### Results for point defects in crystals that contain palladium: density of states near the Fermi level and change in volume per atom

We calculated the density of states near the Fermi level and change in volume per atom of 19 point defects in crystals that contain palladium with PBE in Quantum ESPRESSO and give the results in the table.

| crystal | crystal structure | defect | DOS within 0.4 eV of the Fermi level (states/eV per atom) | change in volume (%) |
|---|---|---|---|---|
| CoPdO2 | R-3m | Sb-doped, cell of 28 atoms | 0.41 | 5.453 |
| ZnBe4Pd | F-43m | In-doped, cell of 24 atoms | 0.16 | 3.468 |
| Ni3PdSi4 | Pm | 16.7% Pt | 0.31 | 3.205 |
| NaPd3O4 | Pm-3n | Pb-doped, cell of 32 atoms | 0.37 | 3.131 |
| PdIrGe | P4/nmm | In-doped, cell of 24 atoms | 0.51 | 2.308 |
| AuPdSn2 | P-3m1 | Ge-doped, cell of 36 atoms | 0.41 | 1.391 |
| PdPb2 | I4/mcm | Ag-doped, cell of 24 atoms | 0.47 | 1.335 |
| PdIr2 | I4/mmm | In-doped, cell of 27 atoms | 1.20 | 1.285 |
| LaPd2Si2 | I4/mmm | 25% Al, +1.5% biaxial strain in the (001) plane | 0.61 | 1.262 |
| Pd2Si | P-62m | 16.7% Ge | 0.24 | 1.207 |
| LaPd2As2 | I4/mmm | Au-doped, cell of 25 atoms | 0.38 | 1.048 |
| PdPtSi2 | Cc | 12.5% Ga | 0.25 | 0.678 |
| TiPdGe | P-62m | Al-doped, cell of 27 atoms | 0.70 | 0.205 |
| CuAu2Pd3Sn6 | P-3m1 | 25% Ga | 0.40 | 0.159 |
| CaPd2Ge2 | I4/mmm | 25% Ga | 0.52 | 0.134 |
| Li2AlPd | F-43m | Zn-doped, cell of 32 atoms | 0.38 | -0.025 |
| LaPd2Ge2 | Fmmm | 25% Al, +1.6% biaxial strain in the (110) plane | 0.65 | -0.362 |
| PdPtSiGe | P2_1/m | 25% Cu | 0.30 | -0.771 |
| CoPd2IrAs2 | Pmn2_1 | 25% Ni | 0.48 | -2.286 |

No crystal here has a density of states near the Fermi level above that of In-doped PdIr2, which is 1.20 states/eV per atom, and none has one below that of In-doped ZnBe4Pd, which is 0.16 states/eV per atom. Sorted by density of states near the Fermi level, the crystals show no clear pattern in their changes in volume per atom. Averaged over the 3 crystals that contain iridium, the density of states near the Fermi level is 0.73 states/eV per atom. Over the rest it is 0.41 states/eV per atom.